### Tantalum-doped crystals compared by distance to the site's neighbours and density of states near the Fermi level

Here we compare 9 tantalum-doped crystals. We calculate their distance to the site's neighbours and density of states near the Fermi level with PBE, using GPAW.

\begin{tabular}{lrrrr}
\hline
crystal & crystal structure & defect & mean distance to neighbours (Å) & DOS within 0.4 eV of the Fermi level (states/eV per atom) \\
\hline
BaNaP6 & Cm & Ta-doped, cell of 32 atoms & 2.5391 & 0.287 \\
Zr2BC & R-3m & Ta-doped, cell of 28 atoms & 2.3246 & 0.370 \\
ZrC & rock salt & Ta-doped, cell of 32 atoms & 2.2884 & 0.170 \\
NbSiC2 & P6\_3mc & Ta-doped, cell of 32 atoms & 2.0849 & 0.398 \\
HfN & zinc blende & Ta-doped, cell of 32 atoms & 2.0706 & 0.345 \\
WGe2 & Immm & Ta-doped, +0.8\% biaxial strain in the (100) plane, cell of 27 atoms & 2.7615 & 0.312 \\
Ti & fcc & Ta-doped, cell of 27 atoms & 2.9141 & 1.689 \\
Al12W & Im-3 & Ta-doped, cell of 52 atoms & 2.7609 & 0.372 \\
Si2Ge3Sn & P3m1 & Ta-doped, cell of 24 atoms & 2.5305 & 0.184 \\
\hline
\end{tabular}

The distance to the site's neighbours is largest for Ta-doped Ti and smallest for Ta-doped HfN: 2.9141 Å against 2.0706 Å. We see no clear link between the density of states near the Fermi level and the distance to the site's neighbours here. On average, the distance to the site's neighbours is 2.2326 Å for the 3 crystals that contain carbon and 2.5961 Å for the others.